Table of minimum direct gaps for crystals with the zinc-blende structure

This table holds calculated minimum direct gaps for 8 crystals with the zinc-blende structure. The method is r2SCAN+rVV10, and the program is VASP. The crystal structures were relaxed beforehand with r2SCAN, a different method from the one used here. The mean atomic mass is read off the formula. It is not an output of the calculations.

| crystal | mean atomic mass (u) | minimum direct gap (eV) |
|---|---|---|
| BN | 12 | 9.5 |
| SiC | 20 | 5.0 |
| AlN | 20 | 4.9 |
| BP | 21 | 3.6 |
| ZnS | 49 | 2.7 |
| ZnSe | 72 | 1.8 |
| CdSe | 96 | 1.0 |
| GaSb | 96 | 0.4 |

The minimum direct gap ranges from 0.4 eV for GaSb up to 9.5 eV for BN. Crystals with a higher mean atomic mass mostly have a smaller minimum direct gap.